# Survey of crystals that contain lithium with respect to bulk moduli

Calculations with LDA in GPAW were carried out for 14 crystals that contain lithium. The table gives the resulting bulk moduli. The column for mean atomic mass is computed from the formula of each crystal and is independent of the method used.

| crystal | structure | bulk modulus (GPa) | mean atomic mass (u) |
|---|---|---|---|
| Li6H5F | C2/m | 46.40 | 5 |
| NaLi5 | P-62m | 13.54 | 10 |
| Li5Mg3 | Cmmm | 24.78 | 13 |
| LiAlSi | half-Heusler | 68.54 | 21 |
| Li2Zn | P6/mmm | 38.30 | 26 |
| NaLi2As | Heusler | 39.73 | 28 |
| Li4Zn4PN3 | P-43m | 115.12 | 30 |
| LiZrSiP | P4/nmm | 113.31 | 39 |
| Li2InAg | F-43m | 58.83 | 59 |
| LiAlTe2 | R-3m | 43.20 | 72 |
| LiHgP | half-Heusler | 65.77 | 80 |
| LiGa2CuTe4 | I-4 | 46.56 | 90 |
| LiAuSn2 | P-3m1 | 44.29 | 110 |
| BaLiBi | P6_3/mmc | 32.93 | 118 |

The highest bulk modulus in the table belongs to Li4Zn4PN3 (115.12 GPa), the lowest to NaLi5 (13.54 GPa). For the crystals listed, the bulk modulus gives no reliable indication of the mean atomic mass. Dividing the table into the 3 crystals that contain phosphorus and the remainder gives mean bulk moduli of 98.07 GPa and 41.55 GPa, respectively. Although the bulk modulus is almost identical for Li6H5F (46.40 GPa) and LiGa2CuTe4 (46.56 GPa), the mean atomic mass is 5 u for the former and 90 u for the latter.